## Minimum direct gap and electron affinity for a set of films with (010) faces that contain sulfur

This table holds 7 films with (010) faces that contain sulfur. For each one it gives the minimum direct gap and electron affinity, as calculated with PBEsol in SIESTA. The atomic positions and cells had been relaxed with PBE before these runs.

| crystal | crystal structure | film | minimum direct gap (eV) | electron affinity (eV) |
|---|---|---|---|---|
| Ge2TeS(010) | Cm | 4.0 Å | 1.256 | 3.939 |
| Zn4CdTeS4(010) | R3m | 6.0 Å | 2.066 | 3.618 |
| Ag2GeS3(010) | Cmc2_1 | 10.6 Å | 1.014 | 4.570 |
| HfTiS4(010) | Pc | 11.9 Å | 0.417 | 5.363 |
| ZrTiS4(010) | P2_1/m | 5.6 Å | 0.575 | 5.427 |
| Ga2S3(010) | Cc | 13.1 Å | 1.716 | 4.293 |
| Zn2Cd3Se3S2(010) | Cm | 4.2 Å | 2.423 | 3.602 |

The minimum direct gap is largest for Zn2Cd3Se3S2(010) (2.423 eV) and smallest for HfTiS4(010) (0.417 eV). The minimum direct gap and the electron affinity tend to move in opposite ways. A larger minimum direct gap usually comes with a smaller electron affinity. Among the departures from this tendency is ZrTiS4(010). Its minimum direct gap of 0.575 eV exceeds the 0.417 eV of HfTiS4(010), whereas its electron affinity (5.427 eV) is larger than the 5.363 eV found for HfTiS4(010).